# Results for point defects in crystals that contain nickel, distance to the site's neighbours, change in volume per atom and density of states near the Fermi level

Below are 21 point defects in crystals that contain nickel with their distance to the site's neighbours, change in volume per atom and density of states near the Fermi level. The values were calculated with PBEsol, using the unnamed plane-wave code.

| crystal | crystal structure | defect | mean distance to neighbours (Å) | change in volume (%) | DOS within 0.4 eV of the Fermi level (states/eV per atom) |
|---|---|---|---|---|---|
| Ni3Sn3Bi | Cm | 16.7% Cu | 2.7176 | 1.478 | 0.43 |
| V3Ni | Pm-3n | Ti-doped, cell of 32 atoms | 2.7076 | 0.674 | 1.29 |
| Ni3Pt4 | Cm | 8.33% Ag | 2.7026 | 1.550 | 1.43 |
| Ni3Cu3Sb2 | P-4m2 | Pb-doped, cell of 32 atoms | 2.6929 | 0.646 | 0.54 |
| Ni3IrSi3Ge | Pm | 8.33% Sb | 2.6120 | 2.421 | 0.30 |
| Ta3NiSi4 | Pm | 6.25% As | 2.5894 | 0.707 | 0.46 |
| Mn2CoNiP2 | P2_1/m | 25% Fe | 2.5821 | -1.091 | 0.65 |
| Co3Ni4Cu3 | P3m1 | 25% Pd | 2.5807 | 5.042 | 0.93 |
| NiSi | P2_13 | 25% Sn | 2.5675 | 11.670 | 0.43 |
| Ta2Ni | I4/mcm | 12.5% Co | 2.5612 | -0.106 | 0.91 |
| CoNiSi4 | P4/nmm | Ga-doped, cell of 48 atoms | 2.5546 | 0.465 | 0.21 |
| FeNi | P4/mmm | Pd-doped, cell of 32 atoms | 2.5388 | 1.482 | 0.82 |
| HfGaNi | P-62m | Zn-doped, cell of 27 atoms | 2.5198 | -0.140 | 0.45 |
| Ni2SiGe | P2_1/m | 12.5% Co | 2.5007 | -0.519 | 0.30 |
| Ni | fcc | 12.5% W | 2.4957 | 5.918 | 1.27 |
| MnNi3 | Cu3Au type | Mo-doped, cell of 32 atoms | 2.4881 | 0.994 | 1.05 |
| AlNi | CsCl type | 12.5% Ga | 2.4824 | 0.194 | 0.45 |
| Al4CoNi3 | P4/mmm | Fe-doped, cell of 64 atoms | 2.4583 | -0.020 | 0.52 |
| MnFe2NiB2 | Fmm2 | Co-doped, cell of 36 atoms | 2.4528 | -0.214 | 0.78 |
| FeNi3 | Cu3Au type | Be-doped, cell of 32 atoms | 2.4418 | -0.536 | 0.87 |
| SrNiCuAs2 | I-4m2 | Ge-doped, cell of 25 atoms | 2.3830 | -0.218 | 0.40 |

Sorting by change in volume per atom does not sort the density of states near the Fermi level in any recognizable way. The 5 crystals that contain silicon have a mean density of states near the Fermi level of 0.34 states/eV per atom. For the others the mean is 0.80 states/eV per atom.